# Summary: minimum direct gaps of crystals of space group P4/mmm

The table lists the minimum direct gaps of 9 crystals of space group P4/mmm, which I calculated with PBEsol in PySCF. I used structures that had been relaxed beforehand with r2SCAN. The mean atomic mass is taken from the formula and is not an output of the calculations.

```
crystal,mean atomic mass (u),minimum direct gap (eV)
ScInN2,46.9,0.71
Ba2ZrTiO6,51.0,2.00
TaO2F,58.0,2.54
K2SnPbCl6,61.7,1.09
BaSrHf2O6,67.8,3.95
CsCaIBr2,91.9,4.24
CsPbBrCl2,98.2,1.46
CsSnI2Br,117.1,0.24
CsPbIBr2,125.4,1.32
```

CsCaIBr2 has the largest minimum direct gap in the table (4.24 eV), and CsSnI2Br has the smallest minimum direct gap (0.24 eV). There is no clear pattern connecting the mean atomic mass with the minimum direct gap in these data. The mean minimum direct gap is 2.83 eV for the 3 crystals that contain oxygen and 1.51 eV for the remaining ones.